Debye temperature and Young's modulus of crystals of four elements

The Debye temperature and Young's modulus shown here for 11 crystals of four elements were not measured but calculated, with SevenNet-l3i5 as implemented in SevenNet. These results did not settle which of the crystals could actually be made. Some of them were purely hypothetical.

| crystal | elastic Debye temperature (K) | Young's modulus (GPa) |
|---|---|---|
| Al3GaCu4O8 (C2/m) | 546 | 179.2 |
| Mg2ZnSiO5 (Cmme) | 617 | 166.1 |
| Ca4Zr4S11O (P1) | 357 | 79.3 |
| Mn8Ru4SiGe3 (P-43m) | 298 | 106.6 |
| Ba2HfPbO6 (I4/m) | 259 | 83.1 |
| ZrHfSiN3 (P3m1) | 524 | 275.6 |
| MnFe2Ni2Pd (Cm) | 326 | 119.7 |
| TaIr2MoSi2 (Pmc2_1) | 285 | 160.8 |
| ZrTiGe2O6 (P4/mmm) | 505 | 164.8 |
| Zr2HfNbO8 (Amm2) | 344 | 104.0 |
| TaPb2AsS6 (C2/m) | 190 | 44.0 |

The Young's modulus ranged from 44.0 GPa for TaPb2AsS6 to 275.6 GPa for ZrHfSiN3. On the whole, the Young's modulus increased with the Debye temperature, so that crystals with a higher Debye temperature mostly had a higher Young's modulus. This did not hold for Ca4Zr4S11O and TaIr2MoSi2. The Debye temperature of Ca4Zr4S11O, 357 K, exceeded that of TaIr2MoSi2, 285 K, but the Young's modulus of Ca4Zr4S11O was lower, at 79.3 GPa against 160.8 GPa.